## Comparing net spin moments per atom across crystals that contain chromium

We used VASP 6.6.1 with r2SCAN0 to calculate the net spin moments per atom of 6 crystals that contain chromium. The table shows what came out. We did not relax the structures in this step. They had already been relaxed with PBEsol. The mean atomic mass column is simply worked out from each formula.

| crystal | structure | net moment per atom (μB) | mean atomic mass (u) |
|---|---|---|---|
| Cr2CdSe4 | spinel | 0.857 | 76.04 |
| MgCr2Se4 | spinel | 0.857 | 63.45 |
| Cr2CuAgO4 | C2/m | 0.750 | 42.43 |
| MgCr4CdSe8 | F-43m | 0.857 | 69.75 |
| Cr2O3 | R-3c | 0.000 | 30.40 |
| KCr2TlF6 | Fm-3m | 0.800 | 46.15 |

Most of the time, the crystals whose mean atomic mass is higher are also the ones whose net spin moment per atom is larger. The 3 crystals that contain selenium have a mean net spin moment per atom of 0.857 μB, compared with 0.517 μB for the others.